Crystals of space group P-6m2: formation energy, minimum direct gap and mean nearest-neighbour distance

The table below lists the formation energy, minimum direct gap and mean nearest-neighbour distance of 8 crystals of space group P-6m2. I calculate all values with LDA in SIESTA 5.4.2.

```json
[
  {"crystal": "Mg5CdO6", "formation energy (eV/atom)": -2.783, "minimum direct gap (eV)": 1.88, "mean nearest-neighbour distance (Å)": 2.05},
  {"crystal": "Mg5ZnO6", "formation energy (eV/atom)": -2.913, "minimum direct gap (eV)": 3.04, "mean nearest-neighbour distance (Å)": 2.01},
  {"crystal": "GaBN2", "formation energy (eV/atom)": -0.277, "minimum direct gap (eV)": 1.69, "mean nearest-neighbour distance (Å)": 1.68},
  {"crystal": "GaSe", "formation energy (eV/atom)": -0.569, "minimum direct gap (eV)": 0.70, "mean nearest-neighbour distance (Å)": 2.44},
  {"crystal": "CdZnS2", "formation energy (eV/atom)": -0.609, "minimum direct gap (eV)": 0.79, "mean nearest-neighbour distance (Å)": 2.42},
  {"crystal": "Mo2Se3S", "formation energy (eV/atom)": -0.805, "minimum direct gap (eV)": 0.80, "mean nearest-neighbour distance (Å)": 2.49},
  {"crystal": "Ca2TeSe", "formation energy (eV/atom)": -1.899, "minimum direct gap (eV)": 1.69, "mean nearest-neighbour distance (Å)": 3.00},
  {"crystal": "NaZnCO3F", "formation energy (eV/atom)": -2.080, "minimum direct gap (eV)": 2.32, "mean nearest-neighbour distance (Å)": 1.62}
]
```

On the whole, the minimum direct gap falls as the formation energy rises: where the formation energy is higher, the minimum direct gap tends to be smaller. Compare GaBN2 with CdZnS2. The formation energy is -0.277 eV/atom for GaBN2 and -0.609 eV/atom for CdZnS2. The minimum direct gap is 1.69 eV and 0.79 eV. So GaBN2 has the higher formation energy and yet the larger minimum direct gap. Of all the crystals here, GaBN2 comes out with the highest formation energy (-0.277 eV/atom), while Mg5ZnO6 has the lowest (-2.913 eV/atom).